For this sheet I ran HSE06 calculations in VASP on 14 crystals of space group Pm that contain phosphorus. The table gives the resulting minimum direct gaps. The structures used here had already been relaxed with r2SCAN. The mean atomic mass is not a result of my calculations. It follows directly from the formula.

```
crystal     minimum direct gap (eV)  mean atomic mass (u)
In3SbAsP                        0.2                 95.35
AlIn7Sb2P6                      0.4                 78.76
In6As5P                         0.5                 91.21
Al3InPN3                        0.7                 33.60
In2AsP                          0.9                 83.88
GaInAsP                         1.1                 72.61
Al2Ga2SbP3                      1.3                 51.01
Al4PN3                          1.5                 22.62
AlGa4In3P8                      1.7                 56.13
Ag6AsPS8                        1.9                 63.10
Nb2VPO10                        2.4                 30.55
Al7GaP8                         2.6                 31.65
B4PN3                           2.6                 14.53
TaNb2PO10                       3.0                 39.84
```

In most cases, the crystal with the larger minimum direct gap has the lower mean atomic mass. One counterexample is Ag6AsPS8 compared with Al3InPN3. Its minimum direct gap is larger (1.9 eV versus 0.7 eV), while its mean atomic mass is higher (63.10 u versus 33.60 u). Split into two groups, the table gives a mean minimum direct gap of 0.8 eV for the 7 crystals that contain indium and 2.2 eV for all others. Whether all of these crystals can be made is not something these calculations show, and some exist only on paper.